# Computed change in volume per atom and distance to the site's neighbours for a set of point defects in crystals that contain tungsten

The table holds change in volume per atom and distance to the site's neighbours for 14 point defects in crystals that contain tungsten. The values come from PBEsol calculations run in GPAW 26.7.0.

| crystal | crystal structure | defect | change in volume (%) | mean distance to neighbours (Å) |
|---|---|---|---|---|
| Ti3Al11W2 | P4mm | 9.09% Sn | 2.7 | 2.866 |
| Ta3Al2W3 | R32 | 25% Si | -1.0 | 2.797 |
| AlWMo2 | Heusler | 12.5% Hg | 1.0 | 2.764 |
| WSi2 | I4/mmm | 10% Sn, +2% biaxial strain in the (001) plane | 2.0 | 2.727 |
| W2B | I4/mcm | 25% Mn | -5.8 | 2.695 |
| WSiGe | C2/m | Al-doped, cell of 36 atoms | 0.4 | 2.683 |
| NbAl2Ru2WMo2 | P-4m2 | 12.5% Zn | -0.1 | 2.671 |
| W4Si5Ge3 | Amm2 | 25% Mo | -0.1 | 2.641 |
| Cu5W | P6_322 | 25% Nb | 0.7 | 2.613 |
| W3Mo5N8 | P-6m2 | 12.5% P | 4.9 | 2.442 |
| W2C | P-31m | Cl-doped, cell of 27 atoms | 3.7 | 2.322 |
| WP2 | Cmc2_1 | S-doped, cell of 36 atoms | 0.0 | 2.167 |
| WSiC2 | R3m | Al-doped, cell of 28 atoms | 1.1 | 2.023 |
| W3MoO12 | P4mm | 4.17% N | 0.5 | 1.709 |

Change in volume per atom does not follow distance to the site's neighbours in any clear way across these crystals. Distance to the site's neighbours ranges from 1.709 Å for W3MoO12 with 4.17% N to 2.866 Å for Ti3Al11W2 with 9.09% Sn. The 4 crystals that contain aluminium have a mean distance to the site's neighbours of 2.774 Å, the others one of 2.402 Å. W2B with 25% Mn (distance to the site's neighbours 2.695 Å) and NbAl2Ru2WMo2 with 12.5% Zn (distance to the site's neighbours 2.671 Å) are close in distance to the site's neighbours but differ clearly in change in volume per atom, -5.8 % against -0.1 %.